### Crystals that contain magnesium: mean nearest-neighbour distance, minimum direct gap and density

Here you find calculated mean nearest-neighbour distance, minimum direct gap and density for 7 crystals that contain magnesium. The method is HSE06, and the program is VASP. The column with mean atomic mass is not a result of the calculations. It follows directly from the formula.

\begin{tabular}{lrrrr}
\hline
crystal & mean nearest-neighbour distance (Å) & minimum direct gap (eV) & density (g/cm³) & mean atomic mass (u) \\
\hline
MgAg2SnSe4 (I-42m) & 2.58 & 1.08 & 5.079 & 84.3 \\
Mg2AsP7 (P1) & 2.27 & 1.25 & 2.828 & 34.0 \\
LaMgNO (P4/mmm) & 2.33 & 1.64 & 5.272 & 48.3 \\
Ca2MgO3 (P-3m1) & 2.29 & 5.93 & 3.422 & 25.4 \\
Mg2HgC3N6 (C2/m) & 1.49 & 3.00 & 4.290 & 30.8 \\
MgS (P4\_2/mnm) & 2.43 & 4.52 & 1.981 & 28.2 \\
MgZnS2 (P-4m2) & 2.38 & 3.79 & 3.002 & 38.5 \\
\hline
\end{tabular}

Crystals with a higher mean atomic mass tend to have a smaller minimum direct gap. The trend is not strict. For LaMgNO the mean atomic mass is 48.3 u, for Mg2AsP7 it is 34.0 u. So LaMgNO has the higher mean atomic mass. But the minimum direct gap of LaMgNO (1.64 eV) is larger than that of Mg2AsP7 (1.25 eV). MgAg2SnSe4 has the smallest minimum direct gap of all entries. Ca2MgO3 has the largest minimum direct gap.